Table of maximum shift of a host atom, maximum gap near the Fermi level and outward shift of the neighbours for selenium vacancies

Below are 6 selenium vacancies. For each, the maximum shift of a host atom, maximum gap near the Fermi level and outward shift of the neighbours are given. The values come from rev-vdW-DF2 calculations in Quantum ESPRESSO.

| crystal | crystal structure | defect | max. shift of a host atom (Å) | max. gap near the Fermi level (eV) | mean outward shift of neighbours (Å) |
|---|---|---|---|---|---|
| GeBiSbSe4 | R3m | Se vacancy (next to 3 Sb), cell of 27 atoms | 0.1 | 0.4 | -0.093 |
| WMo3Se8 | P-6m2 | Se vacancy (site 1 of 4), cell of 35 atoms | 0.1 | 0.8 | -0.082 |
| W2Te2SeS | P3m1 | Se vacancy, cell of 23 atoms | 0.1 | 0.3 | -0.046 |
| MoSe2 | P6_3/mmc | Se vacancy, cell of 23 atoms | 0.1 | 0.2 | -0.045 |
| WMoSe4 | P-6m2 | Se vacancy (next to 3 Mo), cell of 23 atoms | 0.1 | 0.2 | -0.045 |
| MoSeS | P6_3mc | Se vacancy, cell of 23 atoms | 0.0 | 0.2 | -0.042 |

As a rule, the maximum gap near the Fermi level is smaller where the outward shift of the neighbours is larger. The rule is not strict. An exception: the Se vacancy in WMo3Se8 has a larger outward shift of the neighbours than the Se vacancy in GeBiSbSe4 (-0.082 Å against -0.093 Å). Its maximum gap near the Fermi level is larger all the same (0.8 eV against 0.4 eV). Of all entries, the Se vacancy in MoSeS has the largest outward shift of the neighbours: -0.042 Å. At the other end is the Se vacancy in GeBiSbSe4, with -0.093 Å.